## Crystals of space group P4mm that contain nitrogen: lattice parameter a and formation energy

The following table holds calculated values. It gives the lattice parameter a and formation energy for 10 crystals of space group P4mm that contain nitrogen. The calculations used MACE-MPA-0 in MACE.

| crystal | a (Å) | formation energy (eV/atom) |
|---|---|---|
| Ti2HgN2 | 3.90 | -0.8677 |
| Y2ScAlN4 | 3.36 | -1.4584 |
| YSc2GaN4 | 3.24 | -1.3126 |
| Zr2HfTaN4 | 3.21 | -1.5550 |
| Zr2TiVN4 | 3.14 | -1.5173 |
| Ta3Mo3N4 | 3.04 | -0.7655 |
| NbCr2MoN2 | 3.03 | -0.5795 |
| NbCr2WN2 | 3.02 | -0.4969 |
| Ta3Ru3N4 | 2.99 | -0.5550 |
| ZrRu2MoN2 | 2.98 | 0.1834 |

Ti2HgN2 has the largest lattice parameter a in the table, at 3.90 Å. ZrRu2MoN2 has the smallest, at 2.98 Å. Crystals with a larger lattice parameter a mostly have a lower formation energy. Compare Ti2HgN2 with Zr2HfTaN4. The lattice parameter a is larger for Ti2HgN2 (3.90 Å against 3.21 Å). The formation energy is higher for Ti2HgN2 (-0.8677 eV/atom against -1.5550 eV/atom). This runs against the tendency. 3 crystals in the table contain molybdenum. Their mean lattice parameter a is 3.02 Å. The mean for the other crystals is 3.27 Å. The lattice parameter a is almost equal for Ta3Ru3N4 (2.99 Å) and ZrRu2MoN2 (2.98 Å). The formation energy is not. It is -0.5550 eV/atom for Ta3Ru3N4 and 0.1834 eV/atom for ZrRu2MoN2.